The table holds calculated effective electron mass and formation energy of 9 crystals of space group R3m. Method: PBE. Program: VASP.

```
crystal      electron mass (mₑ)  formation energy (eV/atom)
AlGa2In2P5                  0.1                       -0.35
Al3GaAs3P                   0.1                       -0.47
MgZn4Te5                    0.1                       -0.54
Sc2AlIn2N5                  0.6                       -0.79
MgZnSe2                     0.1                       -0.97
KNaLi2I2Cl2                 0.4                       -1.57
AlFeAs2O6                   3.5                       -1.57
SrTiSnPbO6                  0.8                       -2.25
K2TiWO6                     1.1                       -2.42
```

The formation energy is highest for AlGa2In2P5 (-0.35 eV/atom) and lowest for K2TiWO6 (-2.42 eV/atom). Where the formation energy is higher, the effective electron mass is mostly smaller. AlFeAs2O6 and SrTiSnPbO6 break the trend. The formation energy is higher for AlFeAs2O6 (-1.57 eV/atom) than for SrTiSnPbO6 (-2.25 eV/atom). The effective electron mass is larger for AlFeAs2O6 (3.5 mₑ) than for SrTiSnPbO6 (0.8 mₑ). The crystals that contain oxygen number 3. Their formation energy is -2.08 eV/atom on average, against -0.78 eV/atom for the others.